# Survey of band gap and density in crystals that contain arsenic

Using VASP 6.6.1 with r2SCAN, we computed the band gap and density for a set of 6 crystals that contain arsenic, listed in the table that follows. The column with the mean atomic mass needs no calculation, since it follows from the chemical formula.

| crystal | structure | mean atomic mass (u) | band gap (eV) | density (g/cm³) |
|---|---|---|---|---|
| AlGa4InAs6 | P3m1 | 73 | 0.538 | 5.076 |
| In2AsP | F-43m | 84 | 0.502 | 5.142 |
| Nb6AsC5 | P-31m | 58 | 0.000 | 7.782 |
| AlIn3AsN3 | Pm | 61 | 0.000 | 5.995 |
| MgGa2SiAs4 | I-4 | 61 | 0.931 | 4.416 |
| LiZnAs | half-Heusler | 49 | 1.229 | 4.746 |

Among these crystals, Nb6AsC5 has the highest density, at 7.782 g/cm³, while MgGa2SiAs4 has the lowest density, at 4.416 g/cm³. There is a general tendency for a larger band gap to come with a lower density, with some exceptions. An exception to this trend shows up with LiZnAs and MgGa2SiAs4. Although LiZnAs has the larger band gap of the two (1.229 eV against 0.931 eV), its density is higher, at 4.746 g/cm³ against 4.416 g/cm³.

Keep in mind that these calculations say nothing about whether every crystal here can be made. Some are known only on paper.